# Calculated static permittivity and formation energy of crystals that contain oxygen

This table collects the calculated static permittivity and formation energy of 11 crystals that contain oxygen. VASP serves for all calculations, which use PBE+D3(BJ).

```
crystal     structure  static relative permittivity  formation energy (eV/atom)
BiIO           P4/nmm                          44.0                      −1.191
Bi4Br3ClO4       I4mm                          41.1                      −1.334
Bi4BrCl3O4       I4mm                          41.7                      −1.374
LiBiO2           P4mm                          20.7                      −1.520
LiSbO2           P4mm                          14.9                      −1.590
CrO3             Ama2                           6.6                      −1.638
LiPO3             R3m                           4.1                      −2.007
AlGaO3            R3m                          10.8                      −2.343
AlHO2          Cmc2_1                           7.7                      −2.370
ZrMo2O8         P-3m1                          12.3                      −2.403
La3YI4O4         I4mm                          13.7                      −2.995
```

A higher formation energy mostly goes with a higher static permittivity in this set. One exception is CrO3: its formation energy is higher than that of La3YI4O4 (−1.638 eV/atom against −2.995 eV/atom), yet its static permittivity is lower (6.6 against 13.7). The static permittivity ranges from 4.1 for LiPO3 to 44.0 for BiIO. We split the table into the 4 crystals that contain bismuth and the others. Their mean static permittivity is 36.9 and 10.0, respectively. These calculations do not show whether all of these crystals can be made, and some of them exist only on paper.